Crystals of three elements, band gap, density and volume per atom

I calculated the band gap, density and volume per atom of 8 crystals of three elements with PBE in the unnamed code, and the table below lists the results. The mean atomic mass is not a result of the calculations. It follows directly from the formula.

| crystal | structure | mean atomic mass (u) | band gap (eV) | density (g/cm³) | volume per atom (Å³) |
|---|---|---|---|---|---|
| NaSnCl3 | cubic perovskite | 49.6 | 0.8 | 2.40 | 34.40 |
| ZnBe2Se3 | P3m1 | 53.4 | 2.4 | 4.58 | 19.36 |
| Zr2NbC2 | P6/mmm | 59.9 | 0.0 | 4.98 | 19.97 |
| LuY2N3 | P-3m1 | 65.8 | 0.1 | 7.62 | 14.34 |
| K4I3Br | Pm-3m | 77.1 | 3.9 | 2.88 | 44.44 |
| AlGa5Sb6 | P-4m2 | 92.2 | 0.0 | 5.10 | 30.03 |
| GeSbTe3 | P6/mmm | 115.4 | 0.0 | 4.84 | 39.59 |
| TaBiO | P4/nmm | 135.3 | 0.0 | 11.04 | 20.36 |

As a rule, a higher density goes with a smaller band gap in this table. LuY2N3 does not fit this: its density is higher than that of GeSbTe3 (7.62 g/cm³ against 4.84 g/cm³), yet its band gap is larger (0.1 eV against 0.0 eV).